Effective hole mass, mean nearest-neighbour distance and formation energy of crystals that contain gallium

Here are 10 crystals that contain gallium, and for each one we've got the effective hole mass, mean nearest-neighbour distance and formation energy, computed with r2SCAN using VASP.

| crystal | hole mass (mₑ) | mean nearest-neighbour distance (Å) | formation energy (eV/atom) |
|---|---|---|---|
| GaIn3Te4 (I422) | 0.4 | 3.02 | −0.32 |
| Al3GaInP5 (R3m) | 0.4 | 2.38 | −0.60 |
| ScAl2GaP4 (Pm) | 0.8 | 2.39 | −0.75 |
| Al3GaCd2Se8 (C2) | 0.5 | 2.44 | −0.92 |
| Ga5In3N8 (P3m1) | 0.5 | 1.98 | −0.39 |
| Ga2AgAuS4 (I-4) | 0.4 | 2.35 | −0.55 |
| AlGa2InSb4 (Cm) | 0.1 | 2.68 | −0.23 |
| GaIn5As3P3 (P3m1) | 0.1 | 2.55 | −0.37 |
| Cs2AlGaS4 (C2) | 2.1 | 2.62 | −1.41 |
| GaAs (wurtzite) | 0.1 | 2.45 | −0.45 |

The highest formation energy in the table belongs to AlGa2InSb4, at −0.23 eV/atom, and the lowest to Cs2AlGaS4, at −1.41 eV/atom. Effective hole mass and formation energy mostly pull in opposite directions in this table. GaIn3Te4 and GaAs don't follow the trend. The effective hole mass of GaIn3Te4 is 0.4 mₑ, that of GaAs 0.1 mₑ, yet GaIn3Te4 has the higher formation energy: −0.32 eV/atom against −0.45 eV/atom. Take the 5 crystals that contain indium: mean formation energy −0.38 eV/atom. The others: mean formation energy −0.82 eV/atom.